This table collects density and lattice parameter a for 7 crystals of the CsCl type that contain tungsten, each calculated with MACE-MPA-0 in MACE 0.3.16.

\begin{tabular}{lrr}
\hline
crystal & density (g/cm³) & a (Å) \\
\hline
CuW & 14.948 & 3.0177 \\
ReW & 19.958 & 3.1342 \\
TiW & 12.114 & 3.1669 \\
AgW & 14.480 & 3.2221 \\
AuW & 18.754 & 3.2306 \\
CoW & 15.276 & 2.9772 \\
TaW & 17.726 & 3.2451 \\
\hline
\end{tabular}

At the top of the range in lattice parameter a stands TaW with 3.2451 Å. At the bottom stands CoW with 2.9772 Å. In this table, density and lattice parameter a show no clear relation.